For 10 crystals that contain nitrogen, we calculated the elastic constant C11, elastic constant C13 and minimum optical phonon frequency with MACE-MPA-0, using MACE, and collect the results here. Mean atomic masses come from the chemical formulas, not from the calculations.

```
crystal     structure  C11 (GPa)  mean atomic mass (u)  C13 (GPa)  min. optical phonon at Γ (cm⁻¹)
Ti3Nb3C2N4       P3m1      461.1                    42     206.29                               85
V6PN2           P-31m      264.5                    41     171.09                               61
AlGaB2N4        P-42m      324.9                    22     168.53                              246
Zr2W3N5          R-3m      350.8                    80     159.09                               52
TiNb2CN2         I4mm      504.0                    46     148.96                              109
HfSi5N8          R-3m      565.4                    31     105.66                              118
YGaInN3          P3m1      234.6                    53      83.04                               35
Li5TiAs2N      P4/mmm       69.2                    27      31.10                             -284
RbVCuN2         P-4m2      126.7                    46      16.04                               37
MgGa2N2          R-3m      178.2                    38      10.31                               72
```

Of all entries, HfSi5N8 has the highest elastic constant C11, at 565.4 GPa, and Li5TiAs2N the lowest, at 69.2 GPa. Looking across the table, elastic constant C11 and minimum optical phonon frequency mostly move together, a higher elastic constant C11 usually meaning a higher minimum optical phonon frequency. Ti3Nb3C2N4 runs against this trend: its elastic constant C11 is higher than that of AlGaB2N4 (461.1 GPa against 324.9 GPa), yet its minimum optical phonon frequency, at 85 cm⁻¹, is lower than the 246 cm⁻¹ of AlGaB2N4. Another exception is Zr2W3N5. Compared with MgGa2N2, it has a higher elastic constant C11, 350.8 GPa against 178.2 GPa, yet a minimum optical phonon frequency that is lower, 52 cm⁻¹ against 72 cm⁻¹. Negative entries in the phonon table stand for imaginary frequencies, so the structure is not stable in this form.